Crystals of three elements: densities of states near the Fermi level

The densities of states near the Fermi level given here for 10 crystals of three elements are computed values. They come from optB86b-vdW calculations carried out with VASP. The crystal structures were relaxed beforehand with PBE+D3(BJ). The mean atomic mass in the table comes from the formula alone. No calculation was needed for it.

```
crystal,mean atomic mass (u),DOS within 0.2 eV of the Fermi level (states/eV per atom)
PtMoS4 (P2/m),69.88,0.554
HfTaSe4 (P2/m),112.55,0.350
VSbSe4 (P2/m),81.43,0.573
TaPtS4 (P2/m),84.05,0.578
TaPtTe4 (P2/m),147.74,0.603
HfTaSe4 (C2/m),112.55,0.354
TaPtSe4 (P2/m),115.32,0.555
HfVSe4 (C2/m),90.89,0.509
Sb4As3Br3 (C2/m),95.15,0.154
TaSnSe4 (P2/m),102.59,0.426
```

No clear trend links the mean atomic mass to the density of states near the Fermi level here. Along TaPtS4 0.578 states/eV per atom, TaPtSe4 0.555 states/eV per atom, TaPtTe4 0.603 states/eV per atom, the density of states near the Fermi level goes up at some steps and down at others. Only one element changes, moving down a single group.